Below are 17 crystals of space group P4/mmm. Their minimum direct gap and formation energy come from calculations with SCAN, run in VASP.

```json
[
  {"crystal": "BaZrAl2O6", "minimum direct gap (eV)": 2.5, "formation energy (eV/atom)": -3.26},
  {"crystal": "Pb2TeS", "minimum direct gap (eV)": 0.2, "formation energy (eV/atom)": -0.43},
  {"crystal": "Ba2HfTiO6", "minimum direct gap (eV)": 2.3, "formation energy (eV/atom)": -3.62},
  {"crystal": "ZrPbSeO2", "minimum direct gap (eV)": 1.3, "formation energy (eV/atom)": -2.05},
  {"crystal": "BaCaZr2O6", "minimum direct gap (eV)": 4.1, "formation energy (eV/atom)": -3.59},
  {"crystal": "TiAl2PbO6", "minimum direct gap (eV)": 1.1, "formation energy (eV/atom)": -2.52},
  {"crystal": "SrTi2PbO6", "minimum direct gap (eV)": 2.4, "formation energy (eV/atom)": -3.06},
  {"crystal": "Ba2ZrHfO6", "minimum direct gap (eV)": 4.0, "formation energy (eV/atom)": -3.73},
  {"crystal": "CaZrSeO2", "minimum direct gap (eV)": 2.9, "formation energy (eV/atom)": -2.79},
  {"crystal": "YScN2", "minimum direct gap (eV)": 0.4, "formation energy (eV/atom)": -2.05},
  {"crystal": "SrTi2SnO6", "minimum direct gap (eV)": 2.0, "formation energy (eV/atom)": -2.97},
  {"crystal": "SrHf2PbO6", "minimum direct gap (eV)": 3.7, "formation energy (eV/atom)": -3.28},
  {"crystal": "Ba2ZrPbO6", "minimum direct gap (eV)": 1.2, "formation energy (eV/atom)": -2.80},
  {"crystal": "ScInN2", "minimum direct gap (eV)": 1.2, "formation energy (eV/atom)": -1.01},
  {"crystal": "SrZr2PbO6", "minimum direct gap (eV)": 3.5, "formation energy (eV/atom)": -3.18},
  {"crystal": "Ca2TiSnO6", "minimum direct gap (eV)": 2.9, "formation energy (eV/atom)": -2.91},
  {"crystal": "CaZr2PbO6", "minimum direct gap (eV)": 3.2, "formation energy (eV/atom)": -3.10}
]
```

Sorting the rows by minimum direct gap reveals a pattern. Crystals whose minimum direct gap is larger tend to have a formation energy that is lower, though not in every case. The tendency does not hold everywhere. Take CaZr2PbO6 and Ba2HfTiO6. The minimum direct gap of CaZr2PbO6 is 3.2 eV and that of Ba2HfTiO6 is 2.3 eV, so CaZr2PbO6 has the larger minimum direct gap. Even so, the formation energy of CaZr2PbO6 is higher than that of Ba2HfTiO6, −3.10 eV/atom compared with −3.62 eV/atom.